**Density of states near the Fermi level, maximum atomic spin moment and degree of spin polarisation near the Fermi level in a set of crystals of space group P4/mmm**

The table below lists density of states near the Fermi level, maximum atomic spin moment and degree of spin polarisation near the Fermi level for 8 crystals of space group P4/mmm, calculated with LDA in FLEUR MaX-R8.1. Before these calculations, all structures were relaxed with PBEsol. The mean atomic mass is fixed by the formula and is not an output of the calculations.

```
crystal    DOS within 0.2 eV of the Fermi level (states/eV per atom)  max. spin moment of an atom (μB)  degree of spin polarisation (%)  mean atomic mass (u)
V2FeRu                                                          1.34                             1.065                            43.08                    65
VCd2Ge                                                          1.07                             1.268                            45.24                    87
Ta2FeRu                                                         0.75                             1.289                            35.50                   130
Nb2FeRu                                                         0.91                             1.347                            35.98                    86
NbCrN2                                                          0.46                             2.079                             3.98                    43
Fe6CoPt                                                         0.87                             2.588                            24.48                    74
FeCoPt2                                                         0.87                             2.899                            34.73                   126
Ba2NbFeO6                                                       0.27                             3.068                            39.96                    52
```

The largest maximum atomic spin moment in the table belongs to Ba2NbFeO6 (3.068 μB), the smallest to V2FeRu (1.065 μB). There is a tendency for the maximum atomic spin moment to go down as the density of states near the Fermi level goes up, with some exceptions. The tendency does not hold for FeCoPt2 and NbCrN2. Although FeCoPt2 has the higher density of states near the Fermi level, 0.87 states/eV per atom compared with 0.46 states/eV per atom, its maximum atomic spin moment of 2.899 μB is larger than the 2.079 μB of NbCrN2. The mean maximum atomic spin moment is 1.234 μB for the 3 crystals that contain ruthenium and 2.380 μB for the rest.